Calculated mean nearest-neighbour distance, minimum optical phonon frequency and maximum zone-centre phonon frequency without LO shift of crystals of space group P6_3/mmc that contain bismuth

We compute the mean nearest-neighbour distance, minimum optical phonon frequency and maximum zone-centre phonon frequency without LO shift of 6 crystals of space group P6_3/mmc that contain bismuth with PBEsol, using the unnamed code, and collect the results in the table below. The mean atomic mass column reflects the composition only and is not a result of the calculations.

```
crystal  mean atomic mass (u)  mean nearest-neighbour distance (Å)  min. optical phonon at Γ (cm⁻¹)  max. phonon at Γ, no LO shift (cm⁻¹)
AlBiO3                     57                                1.965                            53.69                                 809.0
Na3Bi                      69                                3.165                            32.93                                 183.3
Sc2BiP                     82                                2.702                            51.74                                 337.1
RbBiTe2                   137                                3.261                            22.57                                 137.1
ZrBi                      150                                2.935                            66.95                                 187.5
Pt2Bi3                    203                                2.831                            27.16                                 129.0
```

A higher minimum optical phonon frequency mostly goes with a higher maximum zone-centre phonon frequency without LO shift in this set. The trend does not hold for ZrBi and AlBiO3. Although the minimum optical phonon frequency of ZrBi is higher (66.95 cm⁻¹ against 53.69 cm⁻¹), its maximum zone-centre phonon frequency without LO shift is lower (187.5 cm⁻¹ against 809.0 cm⁻¹). The table spans maximum zone-centre phonon frequency without LO shift values between 129.0 cm⁻¹, for Pt2Bi3, and 809.0 cm⁻¹, for AlBiO3.